**Computed density of states near the Fermi level and density for crystals that contain platinum**

The values in this table come from r2SCAN calculations in VASP and cover the density of states near the Fermi level and density of 15 crystals that contain platinum. Calculations of this kind do not show whether all of these crystals can be made, and some of them exist only on paper.

| crystal | DOS within 0.2 eV of the Fermi level (states/eV per atom) | density (g/cm³) |
|---|---|---|
| NiPtRu2 (P4mm) | 1.172 | 14.26 |
| Co3Pd2Pt2 (I4/mmm) | 0.944 | 13.80 |
| Pt2P (antifluorite) | 0.878 | 14.94 |
| Th2Au3Pt (P-6m2) | 0.692 | 15.35 |
| VPt (P4/mmm) | 0.623 | 14.55 |
| Pt2Si (antifluorite) | 0.562 | 15.00 |
| AgPtW2 (Pmm2) | 0.465 | 17.71 |
| MnFe2CoPt2 (P4/mmm) | 0.389 | 12.65 |
| ThPt2Ge2 (P4/nmm) | 0.359 | 13.37 |
| Pt3SiGe (Cmcm) | 0.327 | 14.69 |
| AlPt (CsCl type) | 0.315 | 12.80 |
| PdPtGe2 (Pmc2_1) | 0.250 | 11.37 |
| PdPt3Si3Ge (Pm) | 0.234 | 11.47 |
| CoPtIr2Si4 (Pm) | 0.214 | 11.29 |
| NiPtRu2Si4 (Pm) | 0.170 | 8.73 |

AgPtW2 has the highest density in the table, at 17.71 g/cm³, and NiPtRu2Si4 the lowest, at 8.73 g/cm³. In general, the density of states near the Fermi level rises with the density, although not in every case. AgPtW2 departs from this tendency: its density is higher than that of NiPtRu2 (17.71 g/cm³ against 14.26 g/cm³), yet its density of states near the Fermi level is lower (0.465 states/eV per atom against 1.172 states/eV per atom). A close match in density (14.94 g/cm³ for Pt2P, 14.69 g/cm³ for Pt3SiGe) comes with a clear difference in density of states near the Fermi level (0.878 states/eV per atom for Pt2P, 0.327 states/eV per atom for Pt3SiGe).